# Reading a table of crystals of space group Pmm2 that contain ruthenium: lattice parameter b and lattice parameter a

The lattice parameter b and lattice parameter a of 11 crystals of space group Pmm2 that contain ruthenium appear in the table that follows. They come from calculations with PBEsol, carried out in CP2K 2026.2.

| crystal | b (Å) | a (Å) |
|---|---|---|
| Ru2AsSe | 3.356 | 3.02 |
| Ru2AsTe | 3.659 | 3.09 |
| TiNi3Ru3W | 3.719 | 3.66 |
| Al4Ni2IrRu | 4.121 | 2.99 |
| Al4NiRhRu2 | 4.138 | 3.01 |
| CoRu3 | 4.154 | 2.67 |
| Al4NiCuRhRu | 4.154 | 2.99 |
| CuRu3 | 4.218 | 2.69 |
| RhRu3 | 4.268 | 2.69 |
| IrRu3 | 4.283 | 2.70 |
| PtRu3 | 4.312 | 2.72 |

Of all the crystals listed, TiNi3Ru3W has the largest lattice parameter a (3.66 Å) and CoRu3 the smallest (2.67 Å). As a general tendency, where the lattice parameter a is larger, the lattice parameter b is smaller. This does not hold for every pair. Although the lattice parameter a of PtRu3 (2.72 Å) is larger than that of CoRu3 (2.67 Å), the lattice parameter b of PtRu3 is larger: 4.312 Å against 4.154 Å. The 4 crystals that contain nickel have a mean lattice parameter a of 3.16 Å, while the others average 2.80 Å.